### Calculated elastic constant C33 and longitudinal speed of sound for crystals that contain silver

Listed below are 18 crystals that contain silver with their elastic constant C33 and longitudinal speed of sound, as calculated with SevenNet-l3i5 in SevenNet 0.13.0.

| crystal | C33 (GPa) | longitudinal speed of sound (km/s) |
|---|---|---|
| TaCuAg2Te4 (P-42m) | 31 | 2.1 |
| AgReO4 (I4_1/a) | 50 | 2.2 |
| InAgO (P4/mmm) | 117 | 2.9 |
| Ag3Bi2SbSe6 (P-3m1) | 64 | 3.2 |
| InAg2AuPd (R3m) | 184 | 3.2 |
| Li2Zn2AgAu (P-6m2) | 106 | 3.2 |
| Li3Ag (P6_3/mmc) | 47 | 3.4 |
| AgHF2 (R-3m) | 58 | 3.4 |
| In3AgP2Te2 (P-4m2) | 66 | 3.6 |
| Ca3Ag2 (P4/mbm) | 37 | 3.6 |
| Ni2AgSn2 (P3m1) | 148 | 3.9 |
| CoAgAs2 (P-3m1) | 179 | 4.0 |
| TiAg3 (P6_3/mmc) | 173 | 4.0 |
| Ag2Pd7 (P-31m) | 239 | 4.4 |
| Zr4Ti4ZnAg3 (I4mm) | 155 | 4.5 |
| CoCu2Ag (R3m) | 248 | 4.6 |
| AgMo (WC type) | 285 | 4.7 |
| Al4CoNiAg2 (I4mm) | 152 | 5.0 |

Crystals with a higher longitudinal speed of sound tended to have a higher elastic constant C33 as well. An exception was Ca3Ag2: its longitudinal speed of sound of 3.6 km/s was higher than the 2.9 km/s of InAgO, yet its elastic constant C33, 37 GPa, was lower than that of InAgO, 117 GPa. A mean longitudinal speed of sound of 4.5 km/s was found for the 3 crystals that contain cobalt, compared with 3.5 km/s for the remainder. Of the crystals listed, Al4CoNiAg2 had the highest longitudinal speed of sound, 5.0 km/s, and TaCuAg2Te4 had the lowest longitudinal speed of sound, 2.1 km/s.